Computed band gap and transverse speed of sound of crystals that contain indium

For 6 crystals that contain indium, the table gives the band gap and transverse speed of sound. The values come from calculations with PBE, carried out in CP2K 2026.2.

| crystal | structure | band gap (eV) | transverse speed of sound (km/s) |
|---|---|---|---|
| InAuSn2 | P-3m1 | 0.00 | 1.2 |
| Li2AlInSe4 | I-4 | 2.05 | 2.0 |
| AlIn3Sb2P2 | R3m | 0.00 | 2.2 |
| YAlIn2 | P4/mmm | 0.00 | 2.2 |
| Al3InSb4 | P-43m | 0.79 | 2.5 |
| InBSbP | P3m1 | 0.27 | 2.9 |

In these data, the transverse speed of sound and the band gap appear unrelated.